Table of computed Fermi velocity, mean nearest-neighbour distance and bulk modulus for crystals with the rock-salt structure

For 19 crystals with the rock-salt structure, the table reports the Fermi velocity, mean nearest-neighbour distance and bulk modulus. All entries come from r2SCAN calculations that we run in the unnamed code.

| crystal | mean Fermi velocity (×10⁵ m/s) | mean nearest-neighbour distance (Å) | bulk modulus (GPa) |
|---|---|---|---|
| CeS | 1.3 | 2.843 | 90.3 |
| TiAs | 4.5 | 2.586 | 124.8 |
| ThS | 6.2 | 2.862 | 123.2 |
| TaGe | 6.2 | 2.614 | 163.6 |
| ScBi | 6.3 | 3.005 | 63.7 |
| LaSe | 6.8 | 3.054 | 73.0 |
| InP | 7.0 | 2.747 | 85.5 |
| ThN | 7.4 | 2.585 | 186.3 |
| InS | 7.9 | 2.816 | 66.3 |
| YTe | 8.0 | 3.083 | 66.3 |
| GaP | 8.1 | 2.559 | 98.8 |
| GaS | 8.7 | 2.608 | 77.6 |
| InSb | 9.6 | 3.045 | 55.1 |
| InTe | 9.7 | 3.114 | 46.2 |
| GaTe | 11.6 | 2.930 | 54.0 |
| GaSb | 11.6 | 2.871 | 63.7 |
| SiSn | 13.1 | 2.808 | 74.2 |
| SnP | 14.2 | 2.776 | 81.5 |
| SnAs | 15.3 | 2.874 | 72.5 |

The largest mean nearest-neighbour distance belongs to InTe (3.114 Å) and the smallest mean nearest-neighbour distance to GaP (2.559 Å). A larger mean nearest-neighbour distance mostly goes with a lower bulk modulus in this set. ThS and GaS illustrate a departure: the mean nearest-neighbour distance is 2.862 Å for ThS and 2.608 Å for GaS, but the bulk modulus of ThS (123.2 GPa) is higher than that of GaS (77.6 GPa). With almost equal mean nearest-neighbour distance, 2.862 Å for ThS and 2.871 Å for GaSb, the two crystals still differ clearly in bulk modulus: 123.2 GPa against 63.7 GPa.